# Density and lattice parameter a across a set of crystals of space group P-4m2 that contain carbon

Below are density and lattice parameter a for 7 crystals of space group P-4m2 that contain carbon. Every value is a calculated result. The calculations used LDA and were run in VASP.

| crystal | density (g/cm³) | a (Å) |
|---|---|---|
| Mg2Co3Ni3C2 | 6.895 | 3.71 |
| Si3C | 2.778 | 3.40 |
| Si2GeC | 3.957 | 3.40 |
| GePb2C | 8.458 | 4.02 |
| SiC3 | 3.401 | 2.77 |
| CaHfNi2C2 | 7.292 | 3.53 |
| TiSiC2 | 3.644 | 3.15 |

- In this table, a larger lattice parameter a tends to go with a higher density. The tendency has exceptions.
- The tendency does not hold for every pair. For Si3C, the lattice parameter a is larger than for TiSiC2 (3.40 Å and 3.15 Å), but the density is lower (2.778 g/cm³ and 3.644 g/cm³).
- For GePb2C, the lattice parameter a is 4.02 Å. No other crystal in the table reaches this value. At the other end, SiC3 has the smallest lattice parameter a, 2.77 Å.